**Net spin moments per atom of crystals that contain vanadium**

Calculations with r2SCAN in VASP 6.6.1 give the net spin moments per atom shown here. The set holds 8 crystals that contain vanadium. All structures come from an earlier relaxation with PBEsol. The formula fixes the mean atomic mass. It is not an output of the calculations.

```
crystal              mean atomic mass (u)  net moment per atom (μB)
V2Te3 (P-31c)                          97                      0.81
VTe (Cmcm)                             89                      0.00
Ti2V2Mn2FeCo (P4mm)                    53                      0.12
HfTiV2O8 (P2)                          38                      0.17
V2MoSnO8 (Immm)                        37                      0.33
NbVO4 (I-4m2)                          35                      0.33
TiV3O6 (R3)                            30                      0.15
TiVO4 (P-42_1m)                        27                      0.17
```

No clear link between net spin moment per atom and mean atomic mass appears here. Of the crystals listed, 4 contain titanium. On average their net spin moment per atom is 0.15 μB, against 0.37 μB for the rest.